**Minimum optical phonon frequency, mean nearest-neighbour distance, density and maximum zone-centre phonon frequency without LO shift in a set of crystals that contain zirconium**

Here are minimum optical phonon frequency, mean nearest-neighbour distance, density and maximum zone-centre phonon frequency without LO shift for 19 crystals that contain zirconium. Every value was calculated with SevenNet-l3i5+D3(BJ), using SevenNet.

\begin{tabular}{lrrrrr}
\hline
crystal & structure & min. optical phonon at Γ (cm⁻¹) & mean nearest-neighbour distance (Å) & density (g/cm³) & max. phonon at Γ, no LO shift (cm⁻¹) \\
\hline
ZrNb2Si3O12 & P1 & 37.10 & 1.70 & 3.153 & 1030 \\
ZrHfSi2N4O2 & P1 & 127.94 & 1.78 & 4.869 & 963 \\
ZrSi5N8 & R-3m & 143.13 & 1.84 & 4.452 & 932 \\
KZr2AlO6 & Amm2 & 41.99 & 1.97 & 3.119 & 846 \\
BaZrSn2O7 & Imma & -161.50 & 2.12 & 6.376 & 801 \\
BaZrGe2O7 & Imma & -148.39 & 2.00 & 6.124 & 791 \\
Ca2ZrTiO6 & Amm2 & -64.69 & 2.00 & 3.941 & 790 \\
Sr2ZrSnO6 & I4/m & -91.31 & 2.18 & 5.775 & 784 \\
KLaZr2O6 & Amm2 & -35.55 & 2.19 & 5.236 & 744 \\
Ba2Zr2Ti3O12 & R-3 & 88.07 & 2.01 & 5.397 & 729 \\
ZrTiPb2O6 & Pmm2 & -48.13 & 2.05 & 7.720 & 701 \\
Ba2ZrSnO6 & P4/mmm & 83.24 & 2.26 & 6.520 & 697 \\
Sc2ZrPbO6 & R32 & -229.84 & 2.07 & 6.296 & 693 \\
ZrHf3N4Cl4 & Cm & 89.05 & 2.32 & 6.729 & 668 \\
Ba2ZrPbO6 & P4/mmm & 68.81 & 2.30 & 7.110 & 663 \\
ZrTiNb2O8 & P-42m & 76.95 & 1.98 & 5.847 & 659 \\
CaZrO3 & P3m1 & 160.24 & 2.16 & 4.677 & 625 \\
ZrHf2S6 & C2/m & 52.97 & 2.54 & 5.423 & 339 \\
Zr2Se3S & Cm & 57.35 & 2.63 & 5.184 & 324 \\
\hline
\end{tabular}

Crystals with a higher maximum zone-centre phonon frequency without LO shift mostly have a smaller mean nearest-neighbour distance, though not in every case. Compare Sr2ZrSnO6 with ZrTiNb2O8: Sr2ZrSnO6 has the higher maximum zone-centre phonon frequency without LO shift, 784 cm⁻¹ against 659 cm⁻¹, while its mean nearest-neighbour distance of 2.18 Å is larger than the 1.98 Å of ZrTiNb2O8. The largest mean nearest-neighbour distance in the table belongs to Zr2Se3S at 2.63 Å, and the smallest to ZrNb2Si3O12 at 1.70 Å. In the table above, any negative phonon frequency should be read as an imaginary one. That tells you the structure is not stable as it stands.